## Calculated maximum atomic spin moment and density of states near the Fermi level for point defects in crystals that contain aluminium

The numbers below are calculated, not measured: maximum atomic spin moment and density of states near the Fermi level for 10 point defects in crystals that contain aluminium, obtained with PBE in CP2K. Before these calculations, the structures had been relaxed with a different method, PBEsol.

```json
[
  {"crystal": "YAl8Fe4", "crystal structure": "I4/mmm", "defect": "Fe-on-Al antisite (14-fold site), cell of 26 atoms", "max. spin moment of an atom (μB)": 2.65, "DOS within 0.4 eV of the Fermi level (states/eV per atom)": 0.58},
  {"crystal": "Al6Cu2Ru", "crystal structure": "P-3m1", "defect": "Mn-doped, cell of 36 atoms", "max. spin moment of an atom (μB)": 2.59, "DOS within 0.4 eV of the Fermi level (states/eV per atom)": 0.42},
  {"crystal": "MnAlIn", "crystal structure": "Fmmm", "defect": "12.5% Ge", "max. spin moment of an atom (μB)": 2.29, "DOS within 0.4 eV of the Fermi level (states/eV per atom)": 0.58},
  {"crystal": "AlGaAsN", "crystal structure": "P3m1", "defect": "Fe-doped, cell of 32 atoms", "max. spin moment of an atom (μB)": 2.01, "DOS within 0.4 eV of the Fermi level (states/eV per atom)": 0.20},
  {"crystal": "Ti2AlC", "crystal structure": "P6_3/mmc", "defect": "Mn-doped, cell of 32 atoms", "max. spin moment of an atom (μB)": 1.75, "DOS within 0.4 eV of the Fermi level (states/eV per atom)": 0.43},
  {"crystal": "TaMnAl10", "crystal structure": "P312", "defect": "Al vacancy (site 2 of 5), cell of 35 atoms", "max. spin moment of an atom (μB)": 1.30, "DOS within 0.4 eV of the Fermi level (states/eV per atom)": 0.40},
  {"crystal": "Al2CoNi", "crystal structure": "P4/mmm", "defect": "25% Pt", "max. spin moment of an atom (μB)": 0.78, "DOS within 0.4 eV of the Fermi level (states/eV per atom)": 0.44},
  {"crystal": "Al4CoCu2Ir", "crystal structure": "P4mm", "defect": "12.5% Ge", "max. spin moment of an atom (μB)": 0.62, "DOS within 0.4 eV of the Fermi level (states/eV per atom)": 0.33},
  {"crystal": "AlCo", "crystal structure": "CsCl type", "defect": "25% Ni", "max. spin moment of an atom (μB)": 0.34, "DOS within 0.4 eV of the Fermi level (states/eV per atom)": 0.50},
  {"crystal": "MnAl2Mo3", "crystal structure": "P4mm", "defect": "Mn vacancy, cell of 23 atoms", "max. spin moment of an atom (μB)": 0.00, "DOS within 0.4 eV of the Fermi level (states/eV per atom)": 0.76}
]
```

The maximum atomic spin moment ranges from 0.00 μB for the Mn vacancy in MnAl2Mo3 up to 2.65 μB for the Fe-on-Al antisite in YAl8Fe4. Sorting by maximum atomic spin moment doesn't put the density of states near the Fermi level values in any recognisable order for this table. If you take the 3 entries that contain cobalt, their maximum atomic spin moment averages 0.58 μB. For the others the average is 1.80 μB.